None of the numbers below were measured. The mean nearest-neighbour distance and density of states near the Fermi level of these 18 films that contain silicon were calculated with PBE in VASP 6.6.1.

```
crystal             crystal structure                     film  mean nearest-neighbour distance (Å)  DOS within 0.2 eV of the Fermi level (states/eV per atom)
ZrSi(010)                        Cmcm                   14.9 Å                                 2.65                                                       0.69
ZrHfSi2(100)                        –  11 Å, Zr at the surface                                 2.62                                                       0.52
TiTa2Si4Ge2(001)                 C222                   20.1 Å                                 2.60                                                       0.49
TiTaSi2(100)                        –   7 Å, Ti at the surface                                 2.59                                                       0.72
NbSi2(0001)                    P6_222                    4.4 Å                                 2.59                                                       0.62
ZrSi2(001)                       Cmcm                    9.2 Å                                 2.54                                                       0.38
ZrNbSi2(11-20)                   R-3m                    3.7 Å                                 2.49                                                       0.57
Al2Ni3Si(110)                       –  12 Å, Si at the surface                                 2.46                                                       0.41
TiVSi4(010)                      Amm2                    7.0 Å                                 2.45                                                       0.55
ZrTiCoSi2(100)                  I-4m2                    3.8 Å                                 2.44                                                       0.92
Ni2Pd2Si2GeSn(010)                  –  12 Å, Sn at the surface                                 2.41                                                       0.49
IrSi(100)                        Pnma                    8.4 Å                                 2.39                                                       0.65
TiCoSi(001)                      Pnma                   13.8 Å                                 2.37                                                       1.07
NiRh3Si4(010)                       –   9 Å, Ni at the surface                                 2.35                                                       0.33
CoNi2Si6(11-20)                 P-3m1                    5.7 Å                                 2.32                                                       0.54
CoNiSi4(100)                   P4/nmm                    7.6 Å                                 2.32                                                       0.42
TiNi4Si2Ge(001)                     –  12 Å, Ti at the surface                                 2.31                                                       0.68
CoSi2(111)                   fluorite                   18.6 Å                                 2.31                                                       0.48
```

Knowing the density of states near the Fermi level of a crystal here tells you little about its mean nearest-neighbour distance.